For 6 crystals that contain silver, this entry gives volume per atom, density and net spin moment per atom as obtained from PBEsol calculations in Quantum ESPRESSO 7.5.

<table>
<tr><th>crystal</th><th>structure</th><th>volume per atom (Å³)</th><th>density (g/cm³)</th><th>net moment per atom (μB)</th></tr>
<tr><td>NiAg</td><td>Cmmm</td><td>13.712</td><td>10.09</td><td>0.133</td></tr>
<tr><td>VAgTe2</td><td>R-3m</td><td>22.984</td><td>7.48</td><td>0.523</td></tr>
<tr><td>CoAg</td><td>CsCl type</td><td>13.676</td><td>10.13</td><td>0.840</td></tr>
<tr><td>MnAgPtGe</td><td>F-43m</td><td>15.278</td><td>11.70</td><td>1.029</td></tr>
<tr><td>MnCoAgGe</td><td>F-43m</td><td>13.489</td><td>9.06</td><td>1.038</td></tr>
<tr><td>Co3Ag</td><td>Pmmn</td><td>12.056</td><td>9.80</td><td>1.320</td></tr>
</table>

In most cases, a crystal whose net spin moment per atom is larger has a smaller volume per atom. Compared with NiAg, VAgTe2 has a larger net spin moment per atom, 0.523 μB against 0.133 μB. Even so, its volume per atom of 22.984 Å³ is larger than that of NiAg, 13.712 Å³. A mean volume per atom of 13.074 Å³ holds for the 3 crystals that contain cobalt. For the remaining crystals it is 17.325 Å³. Of the crystals listed, VAgTe2 has the largest volume per atom, 22.984 Å³, and Co3Ag the smallest, 12.056 Å³.